For 11 sheets that contain chlorine, the ionisation energy, electron affinity and minimum direct gap were calculated with HSE06@PBE in GPAW and are given in the table. Structures relaxed beforehand with PBE+D3(BJ) were used.

| crystal | form | ionisation energy (eV) | electron affinity (eV) | minimum direct gap (eV) |
|---|---|---|---|---|
| ZnCl2 | 3 layers | 8.759 | 3.324 | 5.4 |
| ZrSnN2Cl2 | 2 layers | 7.840 | 5.257 | 2.8 |
| LuYCl6 | 4 layers | 9.151 | 2.835 | 6.4 |
| CdBiClO2 | single layer | 7.790 | 3.529 | 4.4 |
| CaCl2 | parallel, Cl over Cl | 9.070 | 1.800 | 7.4 |
| ZrCl2 | 3 layers | 4.069 | 2.672 | 2.1 |
| YCl3 | single layer | 9.355 | 2.735 | 6.6 |
| Bi2BrClO2 | 2 layers | 7.929 | 4.593 | 3.4 |
| AlAgCl4 | 2 layers | 7.670 | 3.023 | 4.8 |
| ZnCd2Cl6 | single layer | 8.870 | 3.497 | 5.4 |
| CaCdCl4 | 2 layers | 8.979 | 3.674 | 5.3 |

A tendency is seen for the ionisation energy to be higher in crystals whose minimum direct gap is larger. An exception is AlAgCl4: its minimum direct gap is larger than that of ZrSnN2Cl2 (4.8 eV against 2.8 eV), yet its ionisation energy is lower (7.670 eV against 7.840 eV). YCl3 has the highest ionisation energy of the table, 9.355 eV, and ZrCl2 the lowest, 4.069 eV.